Volume per atom, minimum optical phonon frequency and maximum zone-centre phonon frequency without LO shift for a set of crystals of space group R3 that contain oxygen

This entry collects calculated values of the volume per atom, minimum optical phonon frequency and maximum zone-centre phonon frequency without LO shift for 12 crystals of space group R3 that contain oxygen. All calculations were carried out in SevenNet 0.13.0 at the SevenNet-l3i5 level.

| crystal | volume per atom (Å³) | min. optical phonon at Γ (cm⁻¹) | max. phonon at Γ, no LO shift (cm⁻¹) |
|---|---|---|---|
| CaSc2ZrO6 | 12.88 | 163 | 623.33 |
| HfTiMn2O6 | 11.84 | 130 | 639.90 |
| ScMnBi2O6 | 13.52 | -246 | 586.18 |
| Li2NbAsO6 | 10.79 | 133 | 717.14 |
| LaScAlBiO6 | 13.55 | 90 | 591.13 |
| CaSc2HfO6 | 12.75 | 150 | 632.32 |
| TiMn2SnO6 | 11.89 | 131 | 619.40 |
| Li2SnTeO6 | 10.78 | 179 | 725.80 |
| Nb2Ag2Se3O3 | 19.04 | -31 | 602.39 |
| CaSc2TiO6 | 12.16 | 153 | 647.96 |
| HfTiGaCuO6 | 10.99 | 55 | 642.05 |
| CaZnSn2O6 | 12.93 | 91 | 595.14 |

- Taken as a whole, the data suggest that a higher maximum zone-centre phonon frequency without LO shift is usually accompanied by a smaller volume per atom.
- The tendency does not hold for CaSc2HfO6 and TiMn2SnO6. With a maximum zone-centre phonon frequency without LO shift of 632.32 cm⁻¹, CaSc2HfO6 exceeds TiMn2SnO6 (619.40 cm⁻¹) in this respect, but its volume per atom of 12.75 Å³ is larger than that of TiMn2SnO6, which is 11.89 Å³.
- Nb2Ag2Se3O3 and ScMnBi2O6 likewise depart from the tendency: Nb2Ag2Se3O3 has the higher maximum zone-centre phonon frequency without LO shift (602.39 cm⁻¹ against 586.18 cm⁻¹), but its volume per atom of 19.04 Å³ is larger than that of ScMnBi2O6, which is 13.52 Å³.
- The largest volume per atom in the table belongs to Nb2Ag2Se3O3 (19.04 Å³), the smallest to Li2SnTeO6 (10.78 Å³).
- In the series CaSc2TiO6 12.16 Å³, CaSc2ZrO6 12.88 Å³, CaSc2HfO6 12.75 Å³, in which one element is replaced by the next member of its group, the volume per atom does not change in one direction throughout.

An imaginary phonon frequency is shown in the table as a negative value. Such a frequency indicates that the structure does not represent a stable form. It should be kept in mind that calculations of this type say nothing about whether all of these crystals can be made. Some exist only on paper.